## Minimum direct gaps of crystals that contain indium from calculation

For 14 crystals that contain indium, the minimum direct gaps given below were calculated with LAK using VASP. The structures used here had first been relaxed with PBEsol. The mean atomic mass is not a result of the calculations. It follows from the formula.

| crystal | minimum direct gap (eV) | mean atomic mass (u) |
|---|---|---|
| In4Sb3P (Cm) | 0.20 | 107 |
| Al3InO6 (R3) | 4.85 | 29 |
| Sc2InN3 (P-3m1) | 2.73 | 41 |
| In2Cd3O6 (R3m) | 0.60 | 60 |
| Al2InN3 (C2/m) | 3.60 | 35 |
| InTlS2 (P6_3/mmc) | 2.05 | 96 |
| AlGa2In2P5 (Cm) | 2.37 | 55 |
| ScIn3O6 (R3) | 3.16 | 49 |
| GaInN2 (Pmc2_1) | 1.22 | 53 |
| ScGa2InO6 (R3) | 3.96 | 40 |
| YGa2InO6 (R3) | 3.61 | 44 |
| AlIn6As3P4 (R3m) | 1.17 | 76 |
| AlGaIn2S6 (P-6m2) | 1.28 | 52 |
| InF3 (R-3c) | 5.28 | 43 |

The mean atomic mass and the minimum direct gap tend to move in opposite directions: a higher mean atomic mass usually means a smaller minimum direct gap. InF3 and Al2InN3 go against this tendency: InF3 has the higher mean atomic mass (43 u against 35 u), yet its minimum direct gap, 5.28 eV, is larger than that of Al2InN3, 3.60 eV. Among these crystals, In4Sb3P has the smallest minimum direct gap, 0.20 eV, while that of InF3 is largest, 5.28 eV.